Using CP2K 2026.2 with PBEsol, the elastic constant C13 and formation energy were calculated for 11 crystals that contain tellurium. The table below shows what came out. The mean atomic mass is given for reference. It follows from the formula and is not something the calculations produce.

```
crystal             mean atomic mass (u)  C13 (GPa)  formation energy (eV/atom)
Bi2SbTe3 (P-3m1)                  153.75         42                      -0.056
Ge4SnTe2S3 (R3m)                   76.06         29                      -0.267
Ge4Te3Se (R3m)                     94.04         28                      -0.164
PtGeTeSe (P4/mmm)                 118.57         27                      -0.114
AlInTe3 (P6_3/mmc)                104.92         26                      -0.157
Ge7Te6Se (R3)                      96.64         24                      -0.206
CdPbTe2 (P3m1)                    143.70         22                      -0.333
Li2SnPbTe4 (I-4)                  106.27         18                      -0.383
Pb4TeSeS2 (P3m1)                  137.44         15                      -0.344
Ba2CuTeSe6 (I4/m)                  93.96         15                      -0.838
SnPb4Te5 (I4/mmm)                 158.55          4                      -0.368
```

The elastic constant C13 and the formation energy tend to go together here. In most cases, a crystal whose elastic constant C13 is higher also has a formation energy that is higher, although there can be exceptions. One exception is given by Ge4SnTe2S3 and AlInTe3, with values of elastic constant C13 of 29 GPa and 26 GPa and values of formation energy of -0.267 eV/atom and -0.157 eV/atom. Here the crystal with the higher elastic constant C13, Ge4SnTe2S3, has the lower formation energy. Of all the crystals in the table, Bi2SbTe3 has the highest elastic constant C13, at 42 GPa, and SnPb4Te5 has the lowest elastic constant C13, at 4 GPa.